The following table gives the calculated mean nearest-neighbour distance and degree of spin polarisation near the Fermi level of 6 crystals of space group P4/mmm. The calculations were carried out with WC in Quantum ESPRESSO.

\begin{tabular}{lrr}
\hline
crystal & mean nearest-neighbour distance (Å) & degree of spin polarisation (\%) \\
\hline
TaFePb2O6 & 2.1068 & 49.7 \\
FeNi & 2.4752 & 38.1 \\
TaRuPb2O6 & 2.1200 & 52.4 \\
NiPt & 2.6111 & 47.2 \\
NiAu & 2.6351 & 65.2 \\
CoNi & 2.4299 & 73.8 \\
\hline
\end{tabular}

Among the crystals listed, CoNi has the highest degree of spin polarisation near the Fermi level, at 73.8 %, whereas the lowest degree of spin polarisation near the Fermi level, 38.1 %, belongs to FeNi. Within this set of crystals, the mean nearest-neighbour distance shows no evident dependence on the degree of spin polarisation near the Fermi level.